We calculate the band gap, density and lattice parameter c of 13 crystals of space group R3 that contain oxygen. We use PBE and run the calculations in GPAW. The table below shows the results.

| crystal | band gap (eV) | density (g/cm³) | c (Å) |
|---|---|---|---|
| Ba3MgZn2B3O9F3 | 3.812 | 4.513 | 12.88 |
| Cd2GeSnO6 | 1.076 | 7.226 | 13.66 |
| NbVAg2O6 | 1.596 | 6.246 | 13.84 |
| HfTiNi2O6 | 1.168 | 6.716 | 13.88 |
| HfZn2GeO6 | 2.840 | 7.282 | 13.95 |
| YTi3O6 | 0.000 | 4.722 | 14.25 |
| ScFe2RuO6 | 0.000 | 5.430 | 14.28 |
| YCr2BiO6 | 0.952 | 6.536 | 14.35 |
| ZnCuPb2O6 | 0.000 | 8.421 | 14.51 |
| CdCuGe2O6 | 0.000 | 6.288 | 14.58 |
| LuY3O6 | 4.452 | 6.160 | 15.11 |
| LuTaPb2O6 | 1.754 | 9.176 | 15.22 |
| La2LuAlO6 | 4.012 | 6.719 | 15.29 |

LuTaPb2O6 and La2LuAlO6 have nearly the same lattice parameter c, 15.22 Å and 15.29 Å. Their band gap differs clearly: 1.754 eV against 4.012 eV. Compare the lattice parameter c with the band gap. No clear trend links them in this set. The 3 crystals that contain lutetium have a mean band gap of 3.406 eV. The others have a mean of 1.144 eV.